### Calculated formation energy and net spin moment per atom outside the frozen 4f shells for crystals of space group P6_3/mmc that contain germanium

The formation energy and net spin moment per atom outside the frozen 4f shells of 11 crystals of space group P6_3/mmc that contain germanium, calculated at the PBE level with VASP, are listed in the table. The values of the mean atomic mass are derived from the composition alone and are not results of the calculations.

<table>
<tr><th>crystal</th><th>formation energy (eV/atom)</th><th>mean atomic mass (u)</th><th>net moment per atom, without frozen 4f (μB)</th></tr>
<tr><td>Ho9V4Ge</td><td>0.06</td><td>126</td><td>0.09</td></tr>
<tr><td>PrFe5Ge</td><td>−0.02</td><td>70</td><td>1.44</td></tr>
<tr><td>Sm2Fe3Ge</td><td>−0.20</td><td>90</td><td>0.00</td></tr>
<tr><td>TbCo3Ni2Ge</td><td>−0.28</td><td>75</td><td>0.56</td></tr>
<tr><td>Sm2Co3Ge</td><td>−0.29</td><td>92</td><td>0.00</td></tr>
<tr><td>SmCrGe3</td><td>−0.38</td><td>84</td><td>0.27</td></tr>
<tr><td>NdCrGe3</td><td>−0.39</td><td>83</td><td>0.27</td></tr>
<tr><td>PrCrGe3</td><td>−0.39</td><td>82</td><td>0.28</td></tr>
<tr><td>NdVGe3</td><td>−0.50</td><td>83</td><td>0.00</td></tr>
<tr><td>PrVGe3</td><td>−0.50</td><td>82</td><td>0.00</td></tr>
<tr><td>Dy2FeGe3</td><td>−0.59</td><td>100</td><td>0.27</td></tr>
</table>

With 0.06 eV/atom, the formation energy of Ho9V4Ge is the highest in the set. The lowest formation energy, −0.59 eV/atom, is calculated for Dy2FeGe3. A clear connection between formation energy and net spin moment per atom outside the frozen 4f shells cannot be established from these data.